### The cohesive energy and bulk modulus of elemental crystals

Below are the cohesive energy and bulk modulus of 6 elemental crystals. None of these numbers comes from experiment. They were all calculated in the unnamed plane-wave code at the PBEsol level.

```
crystal      cohesive energy (eV/atom)  bulk modulus (GPa)
Ca (bcc)                           2.1                  17
As (Cmce)                          3.4                  29
Mg (R-3m)                          1.7                  37
Sc (P6_222)                        4.4                  53
Ge (Fmmm)                          4.0                  77
Hf (Im-3m)                         6.9                 107
```

For Hf the bulk modulus is 107 GPa. No crystal in the table goes above that. For Ca it is 17 GPa, and none goes below. There is a trend here. As the cohesive energy goes up, the bulk modulus tends to go up too. Expect some exceptions. The trend does not hold for every pair. Compare Ca with Mg. The cohesive energy of Ca is 2.1 eV/atom, that of Mg is 1.7 eV/atom. But the bulk modulus of Ca is lower, at 17 GPa against 37 GPa.